Below, 13 point defects in crystals that contain tungsten are listed together with their density of states near the Fermi level and substitution energy. All values were computed in the unnamed code with PBE.

```
crystal    crystal structure                                                              defect  DOS within 0.4 eV of the Fermi level (states/eV per atom)  substitution energy (eV)
HfWCN                   P3m1                                           B-doped, cell of 36 atoms                                                       0.40                       1.0
Ti3WO8                  Cmmm                                          Cl-doped, cell of 24 atoms                                                       0.44                       3.4
TaW3Si8               I4/mmm                                          Ga-doped, cell of 24 atoms                                                       0.26                       0.7
WSiGe                     Cm                                          Al-doped, cell of 45 atoms                                                       0.22                      -0.8
WMoTe4                     –                                   Bi-doped, sheet, cell of 36 atoms                                                       0.35                       2.6
Nb2W                   P-3m1  Mn-doped, +1% biaxial strain in the (0001) plane, cell of 27 atoms                                                       0.87                       0.3
AlWMo2N4                  Cm                                           C-doped, cell of 24 atoms                                                       0.42                       1.2
TaWO4                P-42_1m                                           N-doped, cell of 24 atoms                                                       0.38                       2.8
TaNbW2S8                   –                                   Cl-doped, sheet, cell of 36 atoms                                                       0.38                      -0.4
CoWP                    Pnma                                          Ni-doped, cell of 24 atoms                                                       0.64                       0.4
W2MoN3                   R32                                          Cl-doped, cell of 24 atoms                                                       0.51                       4.4
TiW7                    P2/m                                           V-doped, cell of 32 atoms                                                       0.48                       0.0
TaW2Mo2N5              P-6m2                                          Nb-doped, cell of 40 atoms                                                       0.49                      -2.3
```

A comparison of the density of states near the Fermi level and substitution energy columns reveals no consistent trend. The highest density of states near the Fermi level in the table belongs to Mn-doped Nb2W (0.87 states/eV per atom), the lowest density of states near the Fermi level to Al-doped WSiGe (0.22 states/eV per atom). The defects are neutral, and their energies refer to atoms exchanged with the pure elements.